### A table of crystals that contain tin with density and volume per atom

The density and volume per atom below are computed values. We got them with LDA in VASP, for 19 crystals that contain tin. Don't count the mean atomic mass as a result. It comes from the formula alone.

```
crystal,structure,mean atomic mass (u),density (g/cm³),volume per atom (Å³)
AuSn,NiAs type,157.8,11.90,22.0
PtSn,NiAs type,156.9,13.35,19.5
YbSn,P4/mmm,145.9,9.94,24.4
Sn3Bi,Fm-3m,141.3,8.77,26.7
BaSn5,P6/mmm,121.8,7.15,28.3
SnPbSe2,Imma,121.0,7.53,26.7
LaCuSn3,I4mm,111.7,7.82,23.7
YSn3,Cu3Au type,111.3,7.57,24.4
Sn4TeSe3,Pm-3m,104.9,6.51,26.8
CoSn2,I4/mcm,98.8,9.48,17.3
CsSnBr3,cubic perovskite,98.3,4.48,36.4
Cu3Sn,Fm-3m,77.3,9.56,13.4
SnSeS,P3m1,76.6,5.46,23.3
SnS,CsCl type,75.4,6.06,20.7
SnO,Cmce,67.4,6.77,16.5
SnO,zinc blende,67.4,5.96,18.8
Ti3Sn,Cu3Au type,65.6,6.47,16.8
SnO2,fluorite,50.2,7.80,10.7
SnF4,I4/mmm,38.9,5.29,12.2
```

Put the density next to the mean atomic mass. Mostly, when one goes up, so does the other. The trend isn't perfect. Compare Cu3Sn with BaSn5. Density: 9.56 g/cm³ and 7.15 g/cm³. Mean atomic mass: 77.3 u and 121.8 u. So Cu3Sn has the higher density, but its mean atomic mass is lower. BaSn5 is less dense than Cu3Sn, although its atoms weigh more. The reason is the volume per atom: 28.3 Å³ for BaSn5, 13.4 Å³ for Cu3Sn. Density is mass over that volume. Same thing with SnO2 and CsSnBr3. Look at density first. SnO2 is at 7.80 g/cm³ and CsSnBr3 is at 4.48 g/cm³, so SnO2 has the higher density. Now mean atomic mass. SnO2 is at 50.2 u and CsSnBr3 is at 98.3 u. So the mean atomic mass of SnO2 is lower. Look at the volume per atom. For CsSnBr3 it is 36.4 Å³. For SnO2 it is 10.7 Å³. Density is mean atomic mass over volume per atom. So CsSnBr3 ends up less dense, even with the heavier atoms.